**Calculated mean nearest-neighbour distance and elastic constant C33 of crystals of space group R3m**

Below are mean nearest-neighbour distance and elastic constant C33 of 8 crystals of space group R3m, all computed with PBE using VASP.

<table>
<tr><th>crystal</th><th>mean nearest-neighbour distance (Å)</th><th>C33 (GPa)</th></tr>
<tr><td>TiCrC</td><td>2.01</td><td>264</td></tr>
<tr><td>AgSbS2</td><td>2.58</td><td>124</td></tr>
<tr><td>Zn2Cd2HgS5</td><td>2.44</td><td>106</td></tr>
<tr><td>Al2In3SbAs4</td><td>2.60</td><td>102</td></tr>
<tr><td>Zn4Te3Se</td><td>2.60</td><td>89</td></tr>
<tr><td>MgZn4Te5</td><td>2.69</td><td>78</td></tr>
<tr><td>Mg2Zn2HgTe5</td><td>2.74</td><td>66</td></tr>
<tr><td>MnCdTe2</td><td>2.77</td><td>58</td></tr>
</table>

Broadly, a crystal with a higher elastic constant C33 has a smaller mean nearest-neighbour distance. This does not hold for AgSbS2 and Zn2Cd2HgS5. Although AgSbS2 has the higher elastic constant C33 (124 GPa against 106 GPa), its mean nearest-neighbour distance of 2.58 Å is larger than the 2.44 Å of Zn2Cd2HgS5. MnCdTe2 shows the largest mean nearest-neighbour distance here (2.77 Å), while TiCrC shows the smallest (2.01 Å).